VASP calculations with BLYP gave the band gap and electron affinity of the 6 films with (110) faces tabulated below. Before these calculations, each structure was relaxed with PBE.

```
crystal         crystal structure    film  band gap (eV)  electron affinity (eV)
YScN2(110)                 P4/mmm  21.3 Å           0.15                    2.87
HfPtSe2S2(110)               Imm2   5.3 Å           0.26                    5.05
InSb(110)             zinc blende   9.4 Å           0.63                    3.71
AlAs(110)             zinc blende  10.1 Å           1.01                    4.10
In2Ge2O7(110)                C2/m  15.9 Å           1.46                    5.80
ScBN2(110)                   C2/m   7.8 Å           1.88                    2.26
```

Knowing the band gap says little here about the electron affinity. Of these crystals, ScBN2(110) has the largest band gap, at 1.88 eV, and YScN2(110) the smallest band gap, at 0.15 eV.